# Values of lattice parameter a and density in crystals of space group R-3m that contain fluorine

Calculations with HSE06, run in the unnamed code, provide the lattice parameter a and density of the 7 crystals of space group R-3m that contain fluorine below.

```
crystal  a (Å)  density (g/cm³)
BaNiF6   7.376             4.68
RePbF6   7.354             7.40
BaCoF6   7.436             4.50
SrNiF6   7.180             4.36
CaReF6   7.071             5.46
SrReF6   7.283             5.81
BaReF6   7.537             5.96
```

The lattice parameter a ranges from 7.071 Å for CaReF6 to 7.537 Å for BaReF6. The table reveals no clear link between the lattice parameter a and the density.

The lattice parameter a climbs steadily along CaReF6 7.071 Å, SrReF6 7.283 Å, BaReF6 7.537 Å, where a single element descends its group. Averaged over the 3 crystals that contain barium, the lattice parameter a is 7.450 Å. The remaining crystals average 7.222 Å.